We calculated the defect formation energy and maximum shift of a host atom of 15 point defects in crystals that contain carbon with PBE. The calculations were run in VASP 6.6.1, and the results are collected in the table below.

<table>
<tr><th>crystal</th><th>crystal structure</th><th>defect</th><th>defect formation energy (eV)</th><th>max. shift of a host atom (Å)</th></tr>
<tr><td>SiSnC2</td><td>P3m1</td><td>Sn vacancy (site 3 of 3), cell of 35 atoms</td><td>5.60</td><td>0.19</td></tr>
<tr><td>Al6C3N2</td><td>R-3m</td><td>N vacancy, cell of 32 atoms</td><td>4.20</td><td>0.22</td></tr>
<tr><td>HfWCN</td><td>P3m1</td><td>N vacancy, cell of 35 atoms</td><td>3.45</td><td>0.02</td></tr>
<tr><td>Na5C3N6</td><td>Im-3m</td><td>Na vacancy (site 2 of 2), cell of 27 atoms</td><td>3.26</td><td>0.20</td></tr>
<tr><td>Al4C3</td><td>R-3m</td><td>Cu interstitial, cell of 29 atoms</td><td>3.14</td><td>0.23</td></tr>
<tr><td>Si3SnC4</td><td>P-43m</td><td>C vacancy, cell of 31 atoms</td><td>2.62</td><td>0.51</td></tr>
<tr><td>Si3C</td><td>P-4m2</td><td>Si interstitial, cell of 33 atoms</td><td>1.89</td><td>1.07</td></tr>
<tr><td>TiSi5C6</td><td>P3m1</td><td>C vacancy (site 5 of 6), cell of 47 atoms</td><td>1.68</td><td>0.09</td></tr>
<tr><td>CaAl2GeC</td><td>P3m1</td><td>Ge vacancy, cell of 29 atoms</td><td>1.10</td><td>0.37</td></tr>
<tr><td>ZrTaC2</td><td>P4/mmm</td><td>C vacancy (next to 2 Ta and 4 Zr), −1.6% biaxial strain in the (001) plane, cell of 31 atoms</td><td>0.77</td><td>0.16</td></tr>
<tr><td>Si7C</td><td>P-43m</td><td>H interstitial, cell of 33 atoms</td><td>0.21</td><td>1.76</td></tr>
<tr><td>ZrHf2C2N</td><td>P3m1</td><td>Zr-on-Hf antisite (next to 3 C and 3 N), +2.4% biaxial strain in the (0001) plane, cell of 24 atoms</td><td>0.10</td><td>0.03</td></tr>
<tr><td>TiTaC2</td><td>Pmm2</td><td>C vacancy (next to 2 Ta and 4 Ti), cell of 31 atoms</td><td>0.00</td><td>0.17</td></tr>
<tr><td>Mo2AlC</td><td>P6_3/mmc</td><td>N interstitial, cell of 33 atoms</td><td>-0.78</td><td>0.13</td></tr>
<tr><td>HfTi2CN2</td><td>P3m1</td><td>N-on-C antisite, cell of 24 atoms</td><td>-1.66</td><td>0.03</td></tr>
</table>

The largest maximum shift of a host atom in the table belongs to the H interstitial in Si7C (1.76 Å). The smallest maximum shift of a host atom belongs to the N vacancy in HfWCN (0.02 Å). For these crystals the defect formation energy and the maximum shift of a host atom appear unrelated, at least in any way that is clear from the table. Averaged over the 5 crystals that contain silicon, the maximum shift of a host atom is 0.72 Å, compared with 0.16 Å for the rest.